The table lists the Poisson's ratio and minimum direct gap of 7 crystals of two elements, as calculated at the r2SCAN+D3(BJ) level with GPAW.

| crystal | structure | Poisson's ratio | minimum direct gap (eV) |
|---|---|---|---|
| CdS | wurtzite | 0.3813 | 1.6 |
| AuCl | P4_2/ncm | 0.3642 | 2.1 |
| HgBr | I4/mmm | 0.3585 | 2.9 |
| AuI | P4_2/ncm | 0.3058 | 2.0 |
| SnSe2 | R-3m | 0.2477 | 0.8 |
| GaSe | R3m | 0.2434 | 1.5 |
| GaS | R3m | 0.2414 | 2.2 |

For the crystals listed, the Poisson's ratio does not follow the minimum direct gap in any evident way. The extremes of the Poisson's ratio are given by CdS with 0.3813 at the upper end and by GaS with 0.2414 at the lower end.